For 8 crystals of four elements, the band gaps come from calculations with HSE06@PBE in GPAW. The table collects them. All structures come from an earlier relaxation with PBE. The mean atomic mass comes from the formula, not from the calculations.

| crystal | structure | band gap (eV) | mean atomic mass (u) |
|---|---|---|---|
| YAlIn2N4 | I-42m | 2.1 | 50 |
| BaSn2PbO6 | Fm-3m | 2.4 | 68 |
| LuNbSi2O8 | I-4m2 | 4.8 | 38 |
| Zn4GaInO7 | P6_3/mmc | 2.7 | 43 |
| AlIn5WO12 | P1 | 3.6 | 51 |
| MgPbSeS | P3m1 | 1.2 | 86 |
| Zn2SiSnN4 | I-4 | 2.6 | 42 |
| Sr2ZrSnO6 | Amm2 | 4.0 | 48 |

In general, a larger band gap goes with a lower mean atomic mass. AlIn5WO12 and Zn2SiSnN4 go against this. AlIn5WO12 has a larger band gap (3.6 eV against 2.6 eV), yet its mean atomic mass is higher (51 u against 42 u). LuNbSi2O8 has the largest band gap in the table, 4.8 eV. MgPbSeS has the smallest, 1.2 eV.